Maximum zone-centre phonon frequency without LO shift, mean nearest-neighbour distance and density of crystals of two elements

For 17 crystals of two elements I ran PET-OMat-S calculations in UPET to get the maximum zone-centre phonon frequency without LO shift, mean nearest-neighbour distance and density. The values are in the table. Unlike the other columns, the mean atomic mass is not computed but read off the formula.

| crystal | structure | max. phonon at Γ, no LO shift (cm⁻¹) | mean nearest-neighbour distance (Å) | mean atomic mass (u) | density (g/cm³) |
|---|---|---|---|---|---|
| AgPb | CsCl type | 71 | 3.17 | 157.53 | 10.7 |
| InAu3 | Fm-3m | 116 | 2.91 | 176.43 | 15.5 |
| MnSe | rock salt | 141 | 2.71 | 66.95 | 5.6 |
| Na9Pb4 | Cmcm | 166 | 3.26 | 79.67 | 4.3 |
| VPt3 | Cu3Au type | 174 | 2.77 | 159.05 | 17.6 |
| AgPt3 | Cu3Au type | 186 | 2.83 | 173.28 | 18.0 |
| ZnPt | WC type | 218 | 2.67 | 130.23 | 14.4 |
| NiCu7 | C2/m | 261 | 2.53 | 62.94 | 9.0 |
| Ga3Mo2 | P4/m | 263 | 2.58 | 80.21 | 8.6 |
| Ge9Pb | Imm2 | 266 | 2.52 | 86.09 | 5.6 |
| Ti2Co | antifluorite | 270 | 2.51 | 51.56 | 5.3 |
| Mg3Zn | Cu3Au type | 278 | 3.06 | 34.57 | 2.8 |
| Co2Cu | C2/m | 278 | 2.45 | 60.47 | 9.0 |
| Al7Ag | Fm-3m | 308 | 2.86 | 37.09 | 3.7 |
| Sc2O3 | P-3m1 | 536 | 2.12 | 27.58 | 4.1 |
| WO3 | P4/ncc | 1012 | 1.92 | 57.96 | 6.7 |
| Si3N4 | P6_3/m | 1028 | 1.74 | 20.04 | 3.1 |

Na9Pb4 has the largest mean nearest-neighbour distance in the table (3.26 Å), and Si3N4 has the smallest mean nearest-neighbour distance (1.74 Å). Crystals with a larger mean nearest-neighbour distance mostly have a lower maximum zone-centre phonon frequency without LO shift, though not in every case. I note Al7Ag as an exception. Against NiCu7, it has the larger mean nearest-neighbour distance (2.86 Å against 2.53 Å), while its maximum zone-centre phonon frequency without LO shift is higher (308 cm⁻¹ against 261 cm⁻¹).